Using RPBE in VASP, we obtained the lattice parameter a and density of states near the Fermi level of 10 crystals of space group I4/mmm. The table shows them. The mean atomic mass is not a calculated result. It follows from the formula.

<table>
<tr><th>crystal</th><th>a (Å)</th><th>mean atomic mass (u)</th><th>DOS within 0.2 eV of the Fermi level (states/eV per atom)</th></tr>
<tr><td>Zr2Ti3N5</td><td>3.1402</td><td>39.6</td><td>0.45</td></tr>
<tr><td>Co2RuSi6</td><td>3.7868</td><td>43.0</td><td>0.43</td></tr>
<tr><td>Al3In</td><td>4.3127</td><td>48.9</td><td>0.47</td></tr>
<tr><td>Al2Mo</td><td>3.2609</td><td>50.0</td><td>0.93</td></tr>
<tr><td>LaFe2Si2</td><td>4.0800</td><td>61.4</td><td>0.72</td></tr>
<tr><td>LaFe2P2</td><td>3.8376</td><td>62.5</td><td>0.75</td></tr>
<tr><td>SrNi2As2</td><td>4.1874</td><td>71.0</td><td>0.67</td></tr>
<tr><td>Ir2RuSi6</td><td>3.9867</td><td>72.7</td><td>0.45</td></tr>
<tr><td>TaSi2</td><td>3.2997</td><td>79.0</td><td>0.28</td></tr>
<tr><td>NiW2</td><td>3.2281</td><td>142.1</td><td>1.40</td></tr>
</table>

NiW2 has the highest density of states near the Fermi level, 1.40 states/eV per atom. TaSi2 has the lowest density of states near the Fermi level, 0.28 states/eV per atom. No clear trend connects the density of states near the Fermi level with the mean atomic mass in this set. The mean density of states near the Fermi level is 0.47 states/eV per atom among the 4 crystals that contain silicon and 0.78 states/eV per atom among the remaining ones.